**Crystals of space group Pm-3 that contain platinum compared by elastic constant C12 and lattice parameter a**

For 7 crystals of space group Pm-3 that contain platinum we have calculated the elastic constant C12 and lattice parameter a with PET-OMat-S, using UPET 0.3.1, and the results are collected in the following table.

```
crystal,C12 (GPa),a (Å)
PtIrMo6,191.1,4.992
CoPtW6,170.9,4.987
CuPtW6,149.1,5.001
AgPtW6,145.2,5.058
AlPtW6,143.6,5.026
Nb6AlPt,104.7,5.209
Ta6AlPt,102.8,5.192
```

The lattice parameter a is largest for Nb6AlPt, where it reaches 5.209 Å, and smallest for CoPtW6, where it comes to 4.987 Å. The table suggests that the lattice parameter a generally runs against the elastic constant C12: crystals whose elastic constant C12 is higher mostly have a lattice parameter a that is smaller. PtIrMo6 is one case that doesn't fit. Its elastic constant C12 of 191.1 GPa is higher than the 170.9 GPa of CoPtW6. Its lattice parameter a of 4.992 Å is larger than the 4.987 Å of CoPtW6. The 3 crystals that contain aluminium have a mean lattice parameter a of 5.142 Å, while the remaining ones average 5.010 Å.